The table lists the density and mean nearest-neighbour distance of 7 crystals of four elements, calculated with PBEsol in Quantum ESPRESSO 7.5. The mean atomic mass given in the table is obtained from the formula, not from the calculations.

```
crystal     structure  mean atomic mass (u)  density (g/cm³)  mean nearest-neighbour distance (Å)
SnPb4Se2S3     I4/mmm                   120            7.573                                 2.93
KHf2InO6       P4/mmm                    61            7.494                                 2.18
Sr2ZnMoO6       Fm-3m                    43            5.830                                 2.10
CoPd2RuSi8       P4mm                    50            5.652                                 2.39
Si2Ge3Sn2C        R3m                    65            5.003                                 2.36
InBSCl4         F-43m                    43            3.017                                 2.34
Li2H2SO5         P2_1                    13            2.062                                 1.43
```

- For most crystals in the table, a higher mean atomic mass corresponds to a larger mean nearest-neighbour distance.
- KHf2InO6 has a higher mean atomic mass than CoPd2RuSi8 (61 u against 50 u), but its mean nearest-neighbour distance is smaller (2.18 Å against 2.39 Å).
- The largest mean nearest-neighbour distance in the table is that of SnPb4Se2S3, 2.93 Å, and the smallest is that of Li2H2SO5, 1.43 Å.